## Crystals that contain gallium: elastic constant C13 and Young's modulus

For 16 crystals that contain gallium we compute the elastic constant C13 and Young's modulus with PBE, using the unnamed plane-wave code, and collect the results in the table below.

<table>
<tr><th>crystal</th><th>structure</th><th>C13 (GPa)</th><th>Young's modulus (GPa)</th></tr>
<tr><td>Al2GaN3</td><td>P3m1</td><td>91</td><td>284.49</td></tr>
<tr><td>GaN</td><td>wurtzite</td><td>80</td><td>260.09</td></tr>
<tr><td>Y2ScGaN4</td><td>R-3m</td><td>85</td><td>187.63</td></tr>
<tr><td>Sc3Al2GaN6</td><td>R3</td><td>115</td><td>166.04</td></tr>
<tr><td>Ga2In3N5</td><td>R3m</td><td>75</td><td>162.40</td></tr>
<tr><td>AlGa2AsP2</td><td>P3m1</td><td>34</td><td>114.69</td></tr>
<tr><td>GaBSbAs</td><td>P3m1</td><td>34</td><td>107.28</td></tr>
<tr><td>Al4GaAs4P</td><td>R3m</td><td>33</td><td>103.70</td></tr>
<tr><td>AlGa5As6</td><td>R3</td><td>25</td><td>98.51</td></tr>
<tr><td>GaIn4As5</td><td>I-4m2</td><td>38</td><td>68.68</td></tr>
<tr><td>Ga2HgS4</td><td>I-4</td><td>30</td><td>53.18</td></tr>
<tr><td>GaAuGeSe4</td><td>I-4</td><td>26</td><td>46.73</td></tr>
<tr><td>AlGaAg2Te4</td><td>I-4</td><td>35</td><td>44.29</td></tr>
<tr><td>Ga2InAs2N</td><td>P3m1</td><td>41</td><td>43.52</td></tr>
<tr><td>GaInCdSe4</td><td>I-4</td><td>21</td><td>41.46</td></tr>
<tr><td>CsGaF4</td><td>I-4m2</td><td>7</td><td>11.24</td></tr>
</table>

For the elastic constant C13, Sc3Al2GaN6 marks the upper end of the table at 115 GPa, and CsGaF4 marks the lower end at 7 GPa. The Young's modulus and the elastic constant C13 largely move together: where the Young's modulus is higher, the elastic constant C13 is usually higher too. Compare Al4GaAs4P with Ga2InAs2N. The Young's modulus of Al4GaAs4P is higher (103.70 GPa against 43.52 GPa), while its elastic constant C13 is lower (33 GPa against 41 GPa). Averaged over the 6 crystals that contain nitrogen, the elastic constant C13 is 81 GPa. For the rest of the table it is 28 GPa.